Each of the 17 crystals that contain indium in the table was calculated with PBEsol in the unnamed code, and the columns give the resulting elastic constant C33, transverse speed of sound and density.

```
crystal,structure,C33 (GPa),transverse speed of sound (km/s),density (g/cm³)
InB2SbP2,P3m1,230,3.067,4.953
AlGa3In2N6,P31m,323,3.741,6.101
InCuAu2,P4/mmm,160,1.351,14.324
In2Te5,I4/m,54,1.567,6.199
GaIn3N4,R3m,280,2.928,6.751
KMg2InS4,I-42m,24,2.059,2.794
Ga2In5Sb7,R3m,86,1.983,5.646
AlInAs2,P-4m2,90,2.595,4.782
Al2In4Sb5P,P3m1,99,2.115,5.127
InAgSe2,P-4m2,68,1.566,5.796
Zn2InN,R-3m,117,2.291,7.314
AlIn2Sb2P,P3m1,100,2.245,4.978
Sc2GaInO6,P-6m2,244,3.545,5.160
MgGaInSe4,R3m,61,1.802,4.928
ZrInNi2,P6_3/mmc,234,2.621,8.608
Ga3In2N5,R3m,337,3.362,6.509
CuInS2,I-42d,98,2.350,4.851
```

The highest transverse speed of sound in the table belongs to AlGa3In2N6 (3.741 km/s), the lowest to InCuAu2 (1.351 km/s). As a tendency, the transverse speed of sound grows with the elastic constant C33 across these crystals. Against this tendency, InCuAu2 combines a higher elastic constant C33 than KMg2InS4 (160 GPa against 24 GPa) with a transverse speed of sound that is lower (1.351 km/s against 2.059 km/s).